This table contains calculated elastic constant C44, Young's modulus and Poisson's ratio for 8 crystals of two elements. Method: PBE+rVV10L. Code: VASP 6.6.1.

```
crystal             C44 (GPa)  Young's modulus (GPa)  Poisson's ratio
AlN (rock salt)         305.8                  511.3            0.166
InN (rock salt)         116.2                  243.3            0.255
GaAs (zinc blende)       51.4                  100.2            0.238
MoSe2 (R3m)              12.0                   71.5            0.217
InAs (rock salt)         15.1                   69.7            0.323
MgCl2 (CdI2 type)         3.3                   26.0            0.246
MgBr2 (CdI2 type)         3.4                   23.5            0.266
MgI2 (CdI2 type)          3.7                   20.9            0.259
```

AlN has the highest elastic constant C44 in the table, 305.8 GPa. The lowest is that of MgCl2, 3.3 GPa. Crystals with a higher elastic constant C44 tend to have a higher Young's modulus. Counter to this, MgI2 combines a higher elastic constant C44 than MgCl2 (3.7 GPa against 3.3 GPa) with a lower Young's modulus (20.9 GPa against 26.0 GPa). Crystals that contain magnesium (3 in the table) average 3.5 GPa in elastic constant C44, against 100.1 GPa for the others. The elastic constant C44 increases steadily down the group: MgCl2 3.3 GPa, MgBr2 3.4 GPa, MgI2 3.7 GPa.